This table summarizes calculated values of lattice parameter c and minimum direct gap for 6 crystals of space group I-42m that contain selenium. Each value comes from PBE, as implemented in SIESTA 5.4.2.

| crystal | c (Å) | minimum direct gap (eV) |
|---|---|---|
| ZnIn2Se4 | 11.5771 | 0.817 |
| Zn4Te3Se | 12.2335 | 1.083 |
| Mg4Te3Se | 12.8168 | 2.265 |
| Cd4Te3Se | 13.0376 | 0.587 |
| Zr3HfSe8 | 13.6208 | 0.727 |
| Rb3NbSe4 | 13.7444 | 2.039 |

There is no evident connection here between the minimum direct gap and the lattice parameter c. The lattice parameter c ranges from 11.5771 Å for ZnIn2Se4 to 13.7444 Å for Rb3NbSe4.